**Comparing density, formation energy, mean nearest-neighbour distance and density of states near the Fermi level across crystals of space group P-6m2**

We use the unnamed code with r2SCAN+rVV10 to calculate the density, formation energy, mean nearest-neighbour distance and density of states near the Fermi level of 10 crystals of space group P-6m2. The table shows the results.

| crystal | density (g/cm³) | formation energy (eV/atom) | mean nearest-neighbour distance (Å) | DOS within 0.2 eV of the Fermi level (states/eV per atom) |
|---|---|---|---|---|
| InAu4 | 16.398 | 0.02 | 2.8769 | 0.279 |
| Pt2SeS | 11.911 | −0.02 | 2.5942 | 0.513 |
| NbWTe4 | 8.227 | −0.30 | 2.7617 | 0.503 |
| InCu2Sb | 8.209 | −0.05 | 2.5850 | 0.275 |
| NbWSe4 | 7.649 | −0.79 | 2.5649 | 0.439 |
| HfGaAs2F | 6.842 | −1.03 | 2.3899 | 0.073 |
| TiMoTe4 | 6.776 | −0.50 | 2.7505 | 0.233 |
| HgPbSe2 | 6.632 | −0.19 | 2.6963 | 0.143 |
| NbWS4 | 5.953 | −1.12 | 2.4397 | 0.423 |
| CdSnTe2 | 5.003 | −0.15 | 2.8575 | 0.228 |

InAu4 has the highest formation energy in the table (0.02 eV/atom), and NbWS4 has the lowest formation energy (−1.12 eV/atom). Crystals with a larger mean nearest-neighbour distance tend to have a higher formation energy as well. The trend breaks for NbWTe4 and Pt2SeS. Although the mean nearest-neighbour distance of NbWTe4 is larger (2.7617 Å, compared with 2.5942 Å for Pt2SeS), the formation energy of NbWTe4 is lower (−0.30 eV/atom, compared with −0.02 eV/atom). The formation energy climbs steadily through the series NbWS4 −1.12 eV/atom, NbWSe4 −0.79 eV/atom, NbWTe4 −0.30 eV/atom, in which one element moves down its group. For the formation energy, we find a mean of −0.74 eV/atom among the 3 crystals that contain niobium and a mean of −0.27 eV/atom among the others.